Calculated density and mean nearest-neighbour distance for 17 crystals that contain oxygen are given in the table. The calculations used SevenNet-0 as implemented in SevenNet. The mean atomic mass requires no calculation beyond the formula itself.

```
crystal     structure  density (g/cm³)  mean atomic mass (u)  mean nearest-neighbour distance (Å)
TlAuO2       P6_3/mmc           10.445                   108                                 2.12
HfPbO3       P6_3/mmc            9.596                    87                                 2.18
HfCd2SnO6        I4/m            7.955                    62                                 2.13
SnPbSO2        P4/mmm            7.446                    78                                 2.34
GaCuSn2O6          R3            6.554                    47                                 2.02
YGa2InO6          R32            6.441                    44                                 2.03
CaLi2Ta2O7     I4/mmm            6.046                    44                                 2.04
MgZn5Cd2O8       P3m1            5.435                    44                                 2.03
SrTi2SnO6       Fm-3m            5.378                    40                                 2.14
Sc2AlBiO6       P-6m2            5.300                    42                                 2.06
HfTiV2O8         C222            5.168                    38                                 1.94
Li4Ag4SO3        Imm2            4.617                    45                                 2.07
Ti2SiGeO8       I-4m2            4.308                    27                                 1.75
Ca2CrWO8        I-4m2            4.070                    37                                 1.85
CaSnB2O6          R-3            4.027                    28                                 1.56
Ca3GeO           Imma            3.244                    42                                 2.53
NaH6SeO6F          R3            2.723                    15                                 1.19
```

On the whole, the mean nearest-neighbour distance follows the mean atomic mass: where the mean atomic mass is higher, the mean nearest-neighbour distance is usually larger too. An exception is GaCuSn2O6: its mean atomic mass (47 u) is higher than that of SrTi2SnO6 (40 u), yet its mean nearest-neighbour distance (2.02 Å) is smaller than that of SrTi2SnO6 (2.14 Å). Of the crystals listed, Ca3GeO has the largest mean nearest-neighbour distance, at 2.53 Å, while NaH6SeO6F has the smallest, at 1.19 Å.

It should be kept in mind that such calculations do not show whether every one of these crystals can be made. Some are known only as hypothetical structures.